# Calculated maximum shift of a host atom, defect formation energy and outward shift of the neighbours of point defects in crystals that contain tellurium

Collected here are the maximum shift of a host atom, defect formation energy and outward shift of the neighbours of 12 point defects in crystals that contain tellurium. None of the values is taken from experiment, since each was obtained in a MACE-MPA-0 calculation with MACE.

\begin{tabular}{lrrrrr}
\hline
crystal & crystal structure & defect & max. shift of a host atom (Å) & defect formation energy (eV) & mean outward shift of neighbours (Å) \\
\hline
ScGeBiTe4 & – & Bi-on-Sc antisite, sheet, cell of 28 atoms & 0.22 & 2.4 & 0.17 \\
InSb3Te6 & – & Te vacancy (site 1 of 6), sheet, cell of 19 atoms & 0.37 & 0.8 & 0.15 \\
Zn4HgTe5 & R3m & Hg-on-Te antisite (site 1 of 5), cell of 30 atoms & 0.13 & 2.3 & 0.12 \\
SnTe & R-3m & Te-on-Sn antisite, +0.75\% biaxial strain in the (0001) plane, cell of 32 atoms & 0.02 & 0.5 & -0.02 \\
SnPbTeSe2 & – & Se-on-Te antisite, sheet, cell of 35 atoms & 0.06 & -0.3 & -0.05 \\
CaPbTe2 & P4/mmm & Pb-on-Ca antisite, cell of 32 atoms & 0.04 & 2.5 & 0.04 \\
Bi2Sb2Te5S & – & Sb-on-Te antisite (site 1 of 5), sheet, cell of 20 atoms & 0.19 & 0.7 & -0.08 \\
MgCd5Te3S3 & Pm & S vacancy (next to 2 Cd and 2 Mg), cell of 23 atoms & 0.77 & 3.1 & -0.09 \\
Zn3Be2Te3Se2 & R3m & Be vacancy (next to 1 Se and 3 Te), cell of 29 atoms & 0.07 & 2.0 & 0.06 \\
BiSb3Te6 & – & Sb-on-Te antisite (site 3 of 6), sheet, cell of 20 atoms & 0.08 & 0.9 & -0.05 \\
CdTe & I-4m2 & Te vacancy, +0.75\% biaxial strain in the (001) plane, cell of 31 atoms & 0.94 & 2.5 & -0.14 \\
SrRuTeO6 & P312 & O vacancy, cell of 26 atoms & 0.20 & 2.9 & -0.05 \\
\hline
\end{tabular}

Sorting the crystals by outward shift of the neighbours does not bring their maximum shift of a host atom into any recognizable order. Within the table, the Bi-on-Sc antisite in ScGeBiTe4 has the largest outward shift of the neighbours, at 0.17 Å, while the Te vacancy in CdTe has the smallest, at -0.14 Å. Energies of the defects are given for neutral defects and for exchange of atoms with the pure elements.